Crystals that contain tungsten: volume per atom, formation energy and density

Listed below are 9 crystals that contain tungsten with their volume per atom, formation energy and density, as obtained from PBEsol calculations in Quantum ESPRESSO 7.5.

| crystal | structure | volume per atom (Å³) | formation energy (eV/atom) | density (g/cm³) |
|---|---|---|---|---|
| WMoB4 | R-3m | 9.0 | -0.439 | 9.9 |
| WSi2 | P6_222 | 13.3 | -0.378 | 10.0 |
| Ta2W2Si5Ge3 | Pm | 14.4 | -0.334 | 10.5 |
| Ir3WO8 | Immm | 10.8 | -1.155 | 11.4 |
| WAs | wurtzite | 16.9 | 0.428 | 12.7 |
| CoNi2W | Pmmm | 11.6 | 0.057 | 12.9 |
| Co2W2BP | Pmn2_1 | 10.9 | -0.490 | 13.3 |
| W4MoN5 | P-6m2 | 10.0 | -0.366 | 14.9 |
| TaW5Mo2 | I4/mmm | 15.8 | -0.051 | 17.0 |

The formation energy is highest for WAs (0.428 eV/atom) and lowest for Ir3WO8 (-1.155 eV/atom). A higher formation energy mostly goes with a larger volume per atom in this set. The tendency does not hold in every case. Compare WMoB4 and Ir3WO8: the former has the higher formation energy (-0.439 eV/atom against -1.155 eV/atom), but its volume per atom is smaller (9.0 Å³ against 10.8 Å³). The comparison of CoNi2W with Ta2W2Si5Ge3 is also not in line with the tendency: CoNi2W has the higher formation energy of the two (0.057 eV/atom for CoNi2W, -0.334 eV/atom for Ta2W2Si5Ge3), and nevertheless its volume per atom is smaller (11.6 Å³ for CoNi2W, 14.4 Å³ for Ta2W2Si5Ge3).